### Crystals of space group Cmmm: degree of spin polarisation near the Fermi level and density of states near the Fermi level

None of the values below were measured. The degree of spin polarisation near the Fermi level and density of states near the Fermi level of these 12 crystals of space group Cmmm were calculated with LAK in VASP. Structural relaxation was done beforehand, with PBEsol.

| crystal | degree of spin polarisation (%) | DOS within 0.2 eV of the Fermi level (states/eV per atom) |
|---|---|---|
| VMnO4 | 100 | 0.249 |
| TaRuO4 | 84 | 0.271 |
| CrPbO4 | 100 | 0.335 |
| TiTaO4 | 77 | 0.431 |
| MnNi2Pt | 41 | 0.491 |
| Ni3Pt | 45 | 0.546 |
| Mn2AlB2 | 45 | 0.557 |
| FeNi2Pt | 55 | 0.573 |
| AgRu | 22 | 0.587 |
| Co3Pd | 65 | 0.673 |
| CrNiF4 | 72 | 0.757 |
| IrRu | 8 | 0.842 |

Looking at density of states near the Fermi level alone, IrRu leads with 0.842 states/eV per atom, and VMnO4 trails with 0.249 states/eV per atom. By and large, the higher the degree of spin polarisation near the Fermi level, the lower the density of states near the Fermi level. Not every pair fits. With a degree of spin polarisation near the Fermi level of 72 %, CrNiF4 is ahead of MnNi2Pt at 41 %, but its density of states near the Fermi level of 0.757 states/eV per atom is higher than the 0.491 states/eV per atom of MnNi2Pt.